The calculations used MACE-MPA-0 as implemented in MACE 0.3.16. They were carried out for 9 crystals that contain niobium. The table gives the resulting shear modulus and transverse speed of sound. Mean atomic masses come from the formulas alone. No calculation was needed for them.

```json
[
  {"crystal": "RbLiTaNbO6", "structure": "R3m", "mean atomic mass (u)": 46, "shear modulus (GPa)": 37, "transverse speed of sound (km/s)": 2.54},
  {"crystal": "NbRu", "structure": "P4/mmm", "mean atomic mass (u)": 97, "shear modulus (GPa)": 58, "transverse speed of sound (km/s)": 2.41},
  {"crystal": "TaNb3O8", "structure": "C2/m", "mean atomic mass (u)": 49, "shear modulus (GPa)": 72, "transverse speed of sound (km/s)": 3.28},
  {"crystal": "Ta3Nb4P7", "structure": "C2/m", "mean atomic mass (u)": 81, "shear modulus (GPa)": 75, "transverse speed of sound (km/s)": 2.96},
  {"crystal": "NbVPC", "structure": "R3m", "mean atomic mass (u)": 47, "shear modulus (GPa)": 76, "transverse speed of sound (km/s)": 3.51},
  {"crystal": "Zr3NbO8", "structure": "Pmmm", "mean atomic mass (u)": 41, "shear modulus (GPa)": 89, "transverse speed of sound (km/s)": 3.82},
  {"crystal": "ZrHf2NbN4", "structure": "Pmm2", "mean atomic mass (u)": 75, "shear modulus (GPa)": 110, "transverse speed of sound (km/s)": 3.22},
  {"crystal": "Ta3NbC5", "structure": "Cm", "mean atomic mass (u)": 77, "shear modulus (GPa)": 142, "transverse speed of sound (km/s)": 3.69},
  {"crystal": "Ta3Nb3CN5", "structure": "Cm", "mean atomic mass (u)": 75, "shear modulus (GPa)": 168, "transverse speed of sound (km/s)": 3.83}
]
```

The highest transverse speed of sound in the table belongs to Ta3Nb3CN5, with 3.83 km/s. The lowest belongs to NbRu, with 2.41 km/s. In most pairs of crystals, the one with the higher transverse speed of sound also has the higher shear modulus. An exception appears with NbVPC and ZrHf2NbN4. With 3.51 km/s, NbVPC has the higher transverse speed of sound, while ZrHf2NbN4 has 3.22 km/s. The shear modulus of NbVPC, 76 GPa, is lower than the 110 GPa of ZrHf2NbN4.